### A table of substitution energy, maximum gap near the Fermi level, change in volume per atom and distance to the site's neighbours for point defects in crystals that contain carbon

The table lists the substitution energy, maximum gap near the Fermi level, change in volume per atom and distance to the site's neighbours of 6 point defects in crystals that contain carbon, calculated with PBEsol in GPAW.

| crystal | crystal structure | defect | substitution energy (eV) | max. gap near the Fermi level (eV) | change in volume (%) | mean distance to neighbours (Å) |
|---|---|---|---|---|---|---|
| SiSnC2 | P3m1 | Sb-doped, cell of 36 atoms | 1.40 | 0.8 | -0.38 | 2.079 |
| Si4SnC5 | P3m1 | In-doped, cell of 40 atoms | 0.71 | 0.8 | -0.21 | 2.126 |
| GeC | P3m1 | N-doped, cell of 30 atoms | 0.19 | 1.7 | -0.10 | 2.013 |
| TiSiC2 | P6_3mc | Nb-doped, cell of 32 atoms | 0.71 | 1.1 | 0.52 | 2.028 |
| SiC | P6_3mc | Ga-doped, cell of 32 atoms | 2.69 | 1.8 | 1.37 | 2.013 |
| Si5Ge2SnC4 | R3 | Sb-doped, cell of 24 atoms | 1.49 | 0.2 | 2.59 | 2.489 |

The distance to the site's neighbours broadly decreases as the maximum gap near the Fermi level increases across the table. Of the crystals listed, 3 contain tin. Their maximum gap near the Fermi level averages 0.6 eV, that of the others 1.5 eV.

The defects are neutral, and their energies refer to atoms exchanged with the pure elements.